## Degree of spin polarisation near the Fermi level and maximum atomic spin moment of crystals that contain iridium

This table gives calculated degree of spin polarisation near the Fermi level and maximum atomic spin moment of 9 crystals that contain iridium. The calculations were done with PBE in FLEUR. Before these calculations, the structures were relaxed with PBEsol.

<table>
<tr><th>crystal</th><th>structure</th><th>degree of spin polarisation (%)</th><th>max. spin moment of an atom (μB)</th></tr>
<tr><td>Fe2NiIr</td><td>P2/m</td><td>0.75</td><td>2.59</td></tr>
<tr><td>Al3CoNiIr</td><td>P3m1</td><td>7.91</td><td>0.36</td></tr>
<tr><td>Co2RhIr</td><td>R-3m</td><td>12.66</td><td>1.58</td></tr>
<tr><td>NiIrRuGe</td><td>P4mm</td><td>16.84</td><td>0.76</td></tr>
<tr><td>Co2Ir</td><td>CdI2 type</td><td>17.84</td><td>1.68</td></tr>
<tr><td>FeNiPtIr</td><td>P2/m</td><td>27.46</td><td>2.83</td></tr>
<tr><td>Ta4Fe2IrOs</td><td>R-3m</td><td>28.80</td><td>1.72</td></tr>
<tr><td>ZrVIrSi2</td><td>I-4m2</td><td>41.06</td><td>1.53</td></tr>
<tr><td>Co2AgIr</td><td>P4/mmm</td><td>51.27</td><td>1.88</td></tr>
</table>

Compared crystal by crystal, degree of spin polarisation near the Fermi level and maximum atomic spin moment follow no recognizable pattern. FeNiPtIr and Al3CoNiIr mark the two ends of the range in maximum atomic spin moment, with 2.83 μB and 0.36 μB. Averaged over the 3 crystals that contain iron, the maximum atomic spin moment is 2.38 μB. For the remaining crystals it is 1.30 μB.